**Results for density and mean nearest-neighbour distance of crystals that contain chlorine**

Calculated values of the density and mean nearest-neighbour distance are given below for 10 crystals that contain chlorine. They were obtained with PET-OMAD-S+D3(BJ), using UPET 0.3.1. The mean atomic mass is included for comparison. It is obtained from the formula rather than from the calculations.

| crystal | structure | mean atomic mass (u) | density (g/cm³) | mean nearest-neighbour distance (Å) |
|---|---|---|---|---|
| BaCdCl2F2 | R-3m | 59.77 | 4.34 | 2.46 |
| BaCl2 | fluorite | 69.41 | 3.76 | 3.10 |
| Li5Cl2F3 | R-3m | 16.26 | 2.50 | 2.17 |
| BeCl2 | CdI2 type | 26.64 | 2.67 | 2.23 |
| Cd3Br2Cl2F2 | Fmmm | 67.33 | 4.08 | 2.36 |
| CaCl2 | fluorite | 36.99 | 2.63 | 2.83 |
| Cs2SnPbCl6 | P4/m | 80.44 | 4.12 | 2.90 |
| HfCl2F2 | Cmmm | 57.48 | 3.76 | 2.16 |
| Ca3PCl3 | Pm-3m | 36.79 | 2.50 | 2.78 |
| BeCl2 | fluorite | 26.64 | 2.65 | 2.53 |

In general, a higher density is accompanied by a higher mean atomic mass, although the relation is not strict. The tendency does not hold for BaCdCl2F2 and BaCl2. Here BaCdCl2F2 has the higher density (4.34 g/cm³, against 3.76 g/cm³ for BaCl2), but its mean atomic mass, 59.77 u, is lower than the 69.41 u found for BaCl2. BaCl2 is the less dense of the two even though its atoms are heavier. The reason is that they take up more room: the volume per atom is 30.65 Å³ for BaCl2, against 22.88 Å³ for BaCdCl2F2.